The volume per atom and c-axis Drude plasma energy reported here for 9 crystals that contain nickel are calculated values. I obtained them with PBEsol, as implemented in VASP, and list them in the table. The mean atomic mass column requires no calculation, as it is determined by the formula of each crystal.

| crystal | volume per atom (Å³) | c-axis Drude plasma energy (eV) | mean atomic mass (u) |
|---|---|---|---|
| AlNi (NiAs type) | 12.178 | 7.74 | 42.84 |
| Mg2Ni3P (R-3m) | 12.536 | 6.88 | 42.61 |
| NiCu3 (I4/mmm) | 11.050 | 6.50 | 62.33 |
| InNiPd (P4/nmm) | 15.638 | 5.71 | 93.31 |
| YNi2GeB2 (I4/mmm) | 12.894 | 4.92 | 50.09 |
| Ni2RhMo (P3m1) | 12.617 | 3.98 | 79.06 |
| NiCu2Ir (P4mm) | 11.921 | 3.97 | 94.50 |
| InNi3PdBi (P3m1) | 14.773 | 3.45 | 101.05 |
| Ni2Ru2SiGe (P4mm) | 12.430 | 3.02 | 70.04 |

As a rule, though not without exception, a crystal with a higher mean atomic mass has a lower c-axis Drude plasma energy here. This does not hold for InNiPd and Ni2Ru2SiGe. Although InNiPd has the higher mean atomic mass (93.31 u against 70.04 u), its c-axis Drude plasma energy (5.71 eV) is higher than that of Ni2Ru2SiGe (3.02 eV). The calculated c-axis Drude plasma energy is lowest for Ni2Ru2SiGe, with 3.02 eV, and highest for AlNi, with 7.74 eV.